The net spin moment per atom and band gap of crystals that contain chromium from calculations

This table gives calculated net spin moment per atom and band gap for 6 crystals that contain chromium. All values come from PBE+D3(BJ) calculations that we run in the unnamed plane-wave code.

```
crystal  structure  net moment per atom (μB)  band gap (eV)
CrI3        P3_112                      0.75           1.08
CrF2        P2_1/c                      1.33           0.81
CrBr2         C2/m                      1.33           0.21
Cr2MoS6       C2/m                      0.26           0.00
Cr2S3O3       Cmm2                      0.50           0.00
TiCrI6          R3                      0.50           0.00
```

Most crystals follow one pattern here: the larger the net spin moment per atom, the larger the band gap. Compared with CrI3, CrBr2 goes against the trend. It has a larger net spin moment per atom, 1.33 μB instead of 0.75 μB, and still its band gap of 0.21 eV is smaller than the 1.08 eV of CrI3.